## Density and mean nearest-neighbour distance of crystals that contain zinc

The table below lists the density and mean nearest-neighbour distance of 13 crystals that contain zinc, which I calculated with SevenNet-l3i5 in SevenNet. The mean atomic mass in the table is not a calculated result. It follows directly from the chemical formula.

```
crystal	structure	mean atomic mass (u)	density (g/cm³)	mean nearest-neighbour distance (Å)
ZnTe	P6_422	96	6.01	2.7162
ZnCdTeSe	Pmm2	96	5.39	2.6098
MgZnPt	Imma	95	9.48	2.6818
CaZn2Sb2	P-3m1	83	5.25	2.8215
Zn3TeSeS	P3m1	72	4.92	2.4663
Zn4Se3O	P-43m	64	5.22	2.2316
Zn3P2	Pn-3m	52	4.60	2.4740
MgZn2CdO4	P3m1	41	5.12	2.0172
MgZn2CdO4	Cm	41	5.12	2.0237
MgZn4O5	I-4	37	4.91	1.9960
Mg3Zn2S5	I4/mmm	36	3.45	2.5832
ZnSeO4	Cmcm	35	4.45	1.7349
Zn6Al3GaO12	Cm	33	5.01	1.9517
```

No crystal in the table exceeds CaZn2Sb2 in mean nearest-neighbour distance (2.8215 Å), and none falls below ZnSeO4 (1.7349 Å). Mean nearest-neighbour distance and mean atomic mass broadly move together. Most crystals with a larger mean nearest-neighbour distance also have a higher mean atomic mass.

Not every crystal fits. Compared with Zn4Se3O, Mg3Zn2S5 has a larger mean nearest-neighbour distance (2.5832 Å versus 2.2316 Å) but a lower mean atomic mass (36 u versus 64 u). A further counterexample is CaZn2Sb2 compared with ZnCdTeSe. The mean nearest-neighbour distance of CaZn2Sb2 is larger (2.8215 Å vs. 2.6098 Å), while its mean atomic mass of 83 u is lower than the 96 u I computed for ZnCdTeSe. With values of 2.6098 Å and 2.5832 Å, ZnCdTeSe and Mg3Zn2S5 are almost equal in mean nearest-neighbour distance, yet their mean atomic mass differs clearly: 96 u against 36 u.